This table holds calculated Poisson's ratio and minimum optical phonon frequency for 10 crystals of three elements. The method is PBEsol, and the program is the unnamed code.

```
crystal   structure  Poisson's ratio  min. optical phonon at Γ (cm⁻¹)
TiV3O8         C2/m             0.30                          -244.09
ScTaO4       Pmn2_1             0.40                            21.03
WPbSe4       I4_1/a             0.39                            21.13
ZrIn2F6        C2/m             0.28                            34.02
ZrPd7As2     I4/mmm             0.38                            73.78
Sc6In2O       Fm-3m             0.26                           104.62
HfTaSi         Ima2             0.23                           109.69
MoSiAs       P4/nmm             0.28                           128.36
ZrV3C4        Pm-3m             0.22                           175.70
NbMoN2         Imm2             0.25                           224.95
```

Of all entries, ScTaO4 has the highest Poisson's ratio (0.40) and ZrV3C4 the lowest (0.22). The minimum optical phonon frequency is mostly lower where the Poisson's ratio is higher. WPbSe4 and TiV3O8 break the pattern. The Poisson's ratio of WPbSe4 is higher (0.39 against 0.30), but its minimum optical phonon frequency is higher (21.13 cm⁻¹ against -244.09 cm⁻¹).

The table gives imaginary frequencies with a minus sign. Their presence means that the structure is not stable in this form.